Comparison of lattice parameter a and effective electron mass across crystals of space group P-3m1 that contain sulfur

For 9 crystals of space group P-3m1 that contain sulfur, the lattice parameter a and effective electron mass were calculated with rev-vdW-DF2, using Quantum ESPRESSO 7.5, and the results are collected in the following table.

```
crystal,a (Å),electron mass (mₑ)
Mg2In2Te2S3,4.07,0.296
Mg2Ga2Te2S3,3.96,0.279
Mg2Al2Te2S3,3.95,0.332
GeBi2Sb2S7,3.95,0.222
Ge2Sb2S5,3.87,0.219
Sc2Ge2S5,3.76,0.377
PtSnS4,3.64,0.414
ZrHf2S6,3.63,0.616
ZrPtS4,3.61,0.543
```

Of the crystals listed, Mg2In2Te2S3 has the largest lattice parameter a (4.07 Å), while ZrPtS4 has the smallest lattice parameter a (3.61 Å). If the crystals are compared pairwise, the one with the larger lattice parameter a mostly has the smaller effective electron mass. The trend does not hold for Mg2In2Te2S3 and Ge2Sb2S5: although Mg2In2Te2S3 has the larger lattice parameter a of the two (4.07 Å against 3.87 Å), its effective electron mass of 0.296 mₑ is larger than the 0.219 mₑ of Ge2Sb2S5. The crystals PtSnS4 and ZrHf2S6 have nearly the same lattice parameter a (3.64 Å and 3.63 Å), yet their values of effective electron mass differ clearly: 0.414 mₑ against 0.616 mₑ. The table may be divided into the 3 crystals that contain tellurium and the others. The mean lattice parameter a is 3.99 Å in the first group and 3.74 Å in the second. For Mg2Al2Te2S3 3.95 Å, Mg2Ga2Te2S3 3.96 Å, Mg2In2Te2S3 4.07 Å, the lattice parameter a is seen to rise with each step down the group of the element that is varied.